Volume per atom and density in crystals of space group Pmc2_1

The values in the following table are the volume per atom and density of 12 crystals of space group Pmc2_1. I obtained them from PET-MAD-S 1.6 calculations carried out in UPET. Of the quantities listed, only the mean atomic mass is not a calculated value, because it is given by the formula.

| crystal | mean atomic mass (u) | volume per atom (Å³) | density (g/cm³) |
|---|---|---|---|
| Zn2SeS | 60 | 21.2 | 4.75 |
| AlGaAsP | 51 | 21.6 | 3.89 |
| Mo2AsP | 74 | 15.5 | 8.00 |
| ZnGaNO | 41 | 11.6 | 5.88 |
| WMoN2 | 77 | 10.1 | 12.64 |
| Na2SrCdSb2 | 82 | 29.4 | 4.61 |
| TiAl2Ni | 40 | 14.2 | 4.69 |
| MgZnS2 | 38 | 21.1 | 3.02 |
| ZrHfSi2 | 81 | 17.3 | 7.81 |
| PdPtSiGe | 101 | 15.6 | 10.69 |
| K2SrCdSb2 | 87 | 33.6 | 4.30 |
| Mg2SeS | 40 | 24.5 | 2.71 |

The largest volume per atom in the table belongs to K2SrCdSb2 (33.6 Å³), the smallest to WMoN2 (10.1 Å³). Where one crystal has a higher density than another, its volume per atom is usually smaller. Compare Na2SrCdSb2 and MgZnS2. Although the density of Na2SrCdSb2 (4.61 g/cm³) is higher than that of MgZnS2 (3.02 g/cm³), the volume per atom of Na2SrCdSb2 (29.4 Å³) is larger than that of MgZnS2 (21.1 Å³). The greater density of Na2SrCdSb2 comes from its heavier atoms. Their mean mass is 82 u, compared with 38 u for MgZnS2, and this outweighs the larger volume per atom. The density hardly differs between Na2SrCdSb2 (4.61 g/cm³) and TiAl2Ni (4.69 g/cm³), yet the volume per atom does: 29.4 Å³ against 14.2 Å³.